### Results for crystals that contain lutetium: band gaps

This table holds calculated band gaps for 14 crystals that contain lutetium. The calculations used PBE and were run in GPAW. For the structures, I used the result of a relaxation with PBEsol done before these runs. The mean atomic mass in the table is not a result of the calculations. It follows from the formula of each crystal.

| crystal | mean atomic mass (u) | band gap (eV) |
|---|---|---|
| LuAlNiRe (F-43m) | 112 | 0.000 |
| LuSc5Ta2O14 (C2) | 45 | 3.442 |
| LaLuAl2O6 (I-42m) | 46 | 3.902 |
| LuAlO3 (P-3m1) | 50 | 3.183 |
| Lu2TaNbO8 (P2) | 63 | 3.563 |
| LuScSi2O7 (C2) | 35 | 4.752 |
| LuGaO3 (R3c) | 59 | 3.493 |
| LuYZr2Hf4 (Pmm2) | 145 | 0.000 |
| LuCo3B2 (P6/mmm) | 62 | 0.000 |
| LuNi2Si2 (I4/mmm) | 70 | 0.000 |
| Lu2ScTaO7 (Ama2) | 63 | 3.377 |
| LuYAl2O6 (R32) | 41 | 5.388 |
| Lu2CoRu5B4 (Cmmm) | 80 | 0.000 |
| CsLuScAsC (P4mm) | 88 | 0.601 |

Crystals with a higher mean atomic mass mostly have a smaller band gap. Against this trend, Lu2TaNbO8 has a band gap of 3.563 eV, which is larger than the 3.183 eV of LuAlO3, although its mean atomic mass of 63 u is higher than the 50 u of LuAlO3. For the crystals that contain oxygen, 8 in all, the mean band gap comes to 3.888 eV, against 0.100 eV for the remaining ones.